## On the band gap and mean nearest-neighbour distance of crystals that contain selenium

Each of the 11 crystals that contain selenium in the table has been treated with PBEsol in Quantum ESPRESSO 7.5, and the band gap and mean nearest-neighbour distance given there are the results of these calculations.

| crystal | structure | band gap (eV) | mean nearest-neighbour distance (Å) |
|---|---|---|---|
| V2CoSe4 | C2/m | 0.000 | 2.3930 |
| MgZnSe2 | R3m | 1.562 | 2.4707 |
| ZrHf2TiSe8 | I-42m | 0.252 | 2.5551 |
| TaCu3Te3Se | R3m | 0.978 | 2.4853 |
| Ca6SeSO4 | P-3m1 | 0.993 | 2.5050 |
| Zr8Te3SeN8 | Imm2 | 0.000 | 2.3171 |
| Zn4CdSe5 | I-4m2 | 0.971 | 2.4605 |
| Hg5Te4Se | I-4m2 | 0.000 | 2.7818 |
| HfSe2 | P4_2/nmc | 0.000 | 2.6472 |
| InTlCu2Se4 | I-4 | 0.000 | 2.4543 |
| BiSbTe2Se | C2 | 0.000 | 2.8287 |

In this set, knowing the band gap of a crystal says little about its mean nearest-neighbour distance. Of the crystals listed, BiSbTe2Se has the largest mean nearest-neighbour distance, at 2.8287 Å, and Zr8Te3SeN8 the smallest, at 2.3171 Å. Some of the crystals considered here exist only on paper. The calculations say nothing about whether each can be made.